## Calculated shear modulus, Debye temperature, volume per atom and Poisson's ratio for crystals that contain hafnium

VASP 6.6.1 calculations at the PBE level provide the shear modulus, Debye temperature, volume per atom and Poisson's ratio listed here for 6 crystals that contain hafnium.

| crystal | structure | shear modulus (GPa) | elastic Debye temperature (K) | volume per atom (Å³) | Poisson's ratio |
|---|---|---|---|---|---|
| Hf2TaC3 | I4/mmm | 205.8 | 566.07 | 12.043 | 0.195 |
| Hf3CrN4 | Pm-3m | 159.7 | 540.17 | 11.236 | 0.240 |
| ZrHfN2 | P4/mmm | 154.1 | 557.77 | 11.896 | 0.253 |
| ZrHfO4 | I-4m2 | 44.9 | 365.74 | 14.367 | 0.384 |
| HfGeO4 | F-43m | 17.8 | 262.74 | 26.095 | 0.413 |
| MgHfAs2 | I-42d | 12.4 | 170.53 | 27.955 | 0.392 |

Volume per atom ranges from 11.236 Å³ for Hf3CrN4 to 27.955 Å³ for MgHfAs2. As a rule, a higher shear modulus goes with a smaller volume per atom in this table, though not in every case. Hf2TaC3 and Hf3CrN4 go against this tendency. The shear modulus of Hf2TaC3 is higher (205.8 GPa against 159.7 GPa), but its volume per atom is larger (12.043 Å³ against 11.236 Å³).